### Density and volume per atom of crystals that contain oxygen

Calculations with PBE in the unnamed code give the density and volume per atom of the 15 crystals that contain oxygen listed in the table below. One column stands apart: the mean atomic mass is fixed by the formula and is not a result of the calculations. Calculations with PBE usually give slightly larger volumes than measurement, and therefore slightly lower densities.

| crystal | structure | density (g/cm³) | mean atomic mass (u) | volume per atom (Å³) |
|---|---|---|---|---|
| SrTa2O2 | P6/mmm | 9.1 | 96.30 | 17.50 |
| La2O | P4/mmm | 7.0 | 97.94 | 23.22 |
| Sn3O2 | R-3c | 6.6 | 77.63 | 19.48 |
| Nb2SiO2 | I4/mmm | 6.2 | 49.18 | 13.13 |
| La2O | P4/nmm | 5.7 | 97.94 | 28.72 |
| Cu3O2 | R-3m | 5.5 | 44.53 | 13.36 |
| CdSn2O3 | Cmmm | 5.3 | 66.30 | 20.88 |
| SnPb2O3 | P-6m2 | 5.1 | 96.85 | 31.42 |
| AgO3 | P6_3/mmc | 5.0 | 38.97 | 12.97 |
| TiO3 | Pmmn | 3.4 | 23.97 | 11.59 |
| CaAs2O5 | P-6m2 | 3.4 | 33.74 | 16.34 |
| ZnBe2O3 | P-6m2 | 3.1 | 21.90 | 11.58 |
| K2ZrO2 | P6/mmm | 2.8 | 40.28 | 24.06 |
| ZnBe2SO3 | Cm | 2.8 | 23.35 | 13.98 |
| Si9N8O6 | P1 | 2.7 | 20.04 | 12.51 |

The largest volume per atom in the table belongs to SnPb2O3 (31.42 Å³), the smallest to ZnBe2O3 (11.58 Å³). Crystals with a larger volume per atom tend to have a higher mean atomic mass as well, though the rule is not without exceptions.

The tendency does not hold for K2ZrO2 and SrTa2O2. Here the crystal with the larger volume per atom, K2ZrO2 (24.06 Å³ against 17.50 Å³), has the lower mean atomic mass: 40.28 u against 96.30 u. The same kind of exception appears when CaAs2O5 is set beside Nb2SiO2. Here CaAs2O5 has the larger volume per atom (16.34 Å³, compared with 13.13 Å³), and yet its mean atomic mass is lower (33.74 u, compared with 49.18 u). Among the 3 crystals that contain tin, the mean volume per atom is 23.93 Å³. The remaining crystals have a mean of 16.58 Å³.